### Computed density of states near the Fermi level, distance to the site's neighbours and change in volume per atom for point defects in crystals that contain boron

The table below lists the density of states near the Fermi level, distance to the site's neighbours and change in volume per atom of 10 point defects in crystals that contain boron, all calculated with PBEsol in Quantum ESPRESSO.

| crystal | crystal structure | defect | DOS within 0.4 eV of the Fermi level (states/eV per atom) | mean distance to neighbours (Å) | change in volume (%) |
|---|---|---|---|---|---|
| GaB5As3P3 | P3m1 | Pb-doped, cell of 36 atoms | 0.136 | 2.55 | 5.77 |
| TiB2 | P6/mmm | Sc-doped, cell of 24 atoms | 0.128 | 2.40 | 1.88 |
| Ti4BS2N | P-3m1 | As-doped, cell of 32 atoms | 0.358 | 2.39 | 4.64 |
| Sc2BC2 | I4/mmm | Ti-doped, cell of 25 atoms | 0.341 | 2.21 | -1.95 |
| FeCoB2 | Pmn2_1 | 25% Al | 0.527 | 2.21 | 2.01 |
| Ni2B | I4/mcm | 25% S | 0.484 | 2.20 | 6.80 |
| WB2 | P6_3/mmc | 12.5% Al | 0.400 | 2.14 | 11.37 |
| LaB2C2 | P4/mbm | 25% P | 0.223 | 1.87 | 10.30 |
| Mn2AlB2 | Cmmm | 10% C | 0.616 | 1.68 | 0.00 |
| B4AsN3 | P3m1 | 8.33% C | 0.059 | 1.62 | 2.00 |

Knowing the density of states near the Fermi level of a crystal in this set tells you little about its change in volume per atom. For change in volume per atom, the extremes are WB2 with 12.5% Al (11.37 %), with the largest value, and Ti-doped Sc2BC2 (-1.95 %), with the smallest value.